This table covers 12 point defects in crystals that contain selenium. Its columns show the defect formation energy and gap between filled and empty levels. Each value is the result of a calculation with PBEsol, done in VASP 6.6.1.

| crystal | crystal structure | defect | defect formation energy (eV) | gap between filled and empty levels (eV) |
|---|---|---|---|---|
| Mg4Se3S | Pm | S vacancy, cell of 31 atoms | 4.20 | 1.90 |
| MgZn4SeS4 | R3m | Se-on-S antisite (site 3 of 4), cell of 30 atoms | 0.29 | 1.62 |
| WTeSe | – | Se vacancy, sheet, cell of 35 atoms | 3.15 | 1.17 |
| SrSe | I4/mmm | H interstitial, +3% biaxial strain in the (001) plane, cell of 33 atoms | 1.66 | 0.51 |
| CdSe | zinc blende | Cd interstitial, cell of 33 atoms | 3.18 | 0.51 |
| CdSn4Se5 | I4/m | Se vacancy (next to 1 Cd and 5 Sn), cell of 29 atoms | 1.76 | 0.14 |
| SnPbSe2 | Cm | Sn vacancy (site 1 of 3), cell of 23 atoms | 1.29 | 0.00 |
| NbSeS | – | Se-on-Nb antisite, sheet, cell of 36 atoms | 3.88 | 0.00 |
| GeSe | R3m | Ge vacancy, cell of 31 atoms | 0.72 | 0.00 |
| ZnCd5Te3Se3 | Cm | Cd vacancy (site 1 of 5), cell of 35 atoms | 2.62 | 0.00 |
| Al2SeS | – | Al vacancy (next to 1 Al and 3 S), sheet, cell of 35 atoms | 2.49 | 0.00 |
| Sb2Se3 | – | Sb vacancy (6-fold site), sheet, cell of 29 atoms | 2.56 | 0.00 |

Knowing the defect formation energy of a crystal in this table tells you little about its gap between filled and empty levels. The defect formation energy ranges from 0.29 eV for the Se-on-S antisite in MgZn4SeS4 up to 4.20 eV for the S vacancy in Mg4Se3S.